Formation energy, minimum direct gap and effective electron mass of crystals of space group I4/mmm from calculation

Below are 9 crystals of space group I4/mmm. For each one, VASP calculations at the r2SCAN level give the formation energy, minimum direct gap and effective electron mass shown.

```
crystal       formation energy (eV/atom)  minimum direct gap (eV)  electron mass (mₑ)
K2MgI4                           -1.5715                      3.5               0.639
NaAgO                            -0.9432                      1.7               0.577
Ca2HfO4                          -3.4661                      4.4               0.525
Ca2PbO4                          -2.1300                      2.3               0.433
Tl2CdCl4                         -1.2376                      3.5               0.397
Ba2SnO4                          -2.6528                      3.8               0.395
NaAgSe                           -0.6613                      2.4               0.378
Ba3In2O6                         -2.4508                      1.9               0.355
Na2La2Sn3O10                     -2.3806                      2.5               0.317
```

The effective electron mass and the formation energy show no clear relation in this table. The effective electron mass is 0.397 mₑ for Tl2CdCl4 and 0.395 mₑ for Ba2SnO4, almost equal. The formation energy, however, is -1.2376 eV/atom for Tl2CdCl4 and -2.6528 eV/atom for Ba2SnO4. The effective electron mass is largest for K2MgI4, at 0.639 mₑ, and smallest for Na2La2Sn3O10, at 0.317 mₑ.